For 6 films with (010) faces, the mean nearest-neighbour distance, density of states near the Fermi level and work function were calculated with PBE using CP2K. The results are given in the table.

```
crystal,crystal structure,film,mean nearest-neighbour distance (Å),DOS within 0.2 eV of the Fermi level (states/eV per atom),work function (eV)
WP2(010),Cmc2_1,16.6 Å,2.29,0.3,5.1
PtIrSi2(010),P2_1/m,5.3 Å,2.37,0.4,4.9
CuSe2(010),Pnnm,9.3 Å,2.46,0.5,5.3
Cr2SbAs(010),–,"7 Å, Sb at the surface",2.53,0.6,4.8
W2Si3Ge(010),Amm2,4.6 Å,2.58,0.8,4.7
TiGe2(010),Fddd,8.7 Å,2.62,0.6,4.5
```

For most pairs of crystals in the table, the one with the larger mean nearest-neighbour distance also has the higher density of states near the Fermi level. Compared with W2Si3Ge(010), TiGe2(010) has a larger mean nearest-neighbour distance (2.62 Å against 2.58 Å) and nevertheless a lower density of states near the Fermi level (0.6 states/eV per atom against 0.8 states/eV per atom).